**Crystals that contain selenium: electronic permittivity and mean nearest-neighbour distance**

For 18 crystals that contain selenium we computed the electronic permittivity and mean nearest-neighbour distance at the r2SCAN level in the unnamed code. The results are given in the following table.

| crystal | electronic relative permittivity | mean nearest-neighbour distance (Å) |
|---|---|---|
| CaSe (P6_3/mmc) | 4.060 | 2.89 |
| Ga2HgSe2 (R-3m) | 6.860 | 2.71 |
| Al2HgSe2 (R-3m) | 6.048 | 2.71 |
| Sc3AgAs2Se2 (P-4m2) | 7.072 | 2.61 |
| MgCdSe2 (P3m1) | 5.162 | 2.60 |
| CaMg5Se6 (Cm) | 4.167 | 2.59 |
| Cd4SeS3 (Pm) | 5.657 | 2.56 |
| In4Se5S (P1) | 6.431 | 2.56 |
| HfSe2 (I-42d) | 5.224 | 2.51 |
| MgGa2TeSe3 (P1) | 6.298 | 2.48 |
| AlAgSe2 (I-42d) | 6.099 | 2.46 |
| ZnCd3Se2S2 (Cmm2) | 6.030 | 2.46 |
| LiTaCu2Se4 (P-42m) | 5.164 | 2.46 |
| Li2Ga2Se3S (C2) | 5.154 | 2.37 |
| Zn2SeS (P-4m2) | 5.907 | 2.37 |
| Ge2Se3S (C2) | 6.217 | 2.30 |
| Ge2SeS3 (C2) | 5.603 | 2.25 |
| Ge3Se4O2 (P1) | 6.382 | 2.04 |

Comparing the mean nearest-neighbour distance with the electronic permittivity across the table shows no clear pattern. Of all the crystals listed, Sc3AgAs2Se2 has the highest electronic permittivity at 7.072, while CaSe has the lowest at 4.060.